**Calculated distance to the site's neighbours, gap between filled and empty levels and change in volume per atom of germanium-doped crystals that contain carbon**

We calculated the distance to the site's neighbours, gap between filled and empty levels and change in volume per atom of 7 germanium-doped crystals that contain carbon with PBE, running VASP, and the values are set out in the table below.

```
crystal  crystal structure                                                             defect  mean distance to neighbours (Å)  gap between filled and empty levels (eV)  change in volume (%)
In2CS                  R3m                                         Ge-doped, cell of 28 atoms                           1.9338                                       0.0                  −0.7
Y2CBrN3               Cmmm                                         Ge-doped, cell of 28 atoms                           2.7448                                       0.4                  12.1
Si3SnC4                R3m                                         Ge-doped, cell of 32 atoms                           1.9695                                       0.7                  −2.1
Si4SnC5                R3m                                         Ge-doped, cell of 30 atoms                           2.0114                                       0.9                   1.0
SiPbC2               P-4m2                                         Ge-doped, cell of 32 atoms                           2.0419                                       0.9                   1.0
SiC7                 P-42m  Ge-doped, −1% biaxial strain in the (001) plane, cell of 32 atoms                           1.8051                                       2.4                   0.5
Si5SnC6               P31m                                         Ge-doped, cell of 36 atoms                           2.0026                                       2.5                   0.8
```

- No clear relation between the distance to the site's neighbours and the gap between filled and empty levels appeared in this table.
- For Ge-doped Si3SnC4 and Ge-doped Si5SnC6, the distance to the site's neighbours was almost the same (1.9695 Å and 2.0026 Å), while the gap between filled and empty levels was not (0.7 eV and 2.5 eV).
- Among the crystals of the table, Ge-doped Si5SnC6 had the largest gap between filled and empty levels, at 2.5 eV, and Ge-doped In2CS the smallest, at 0.0 eV.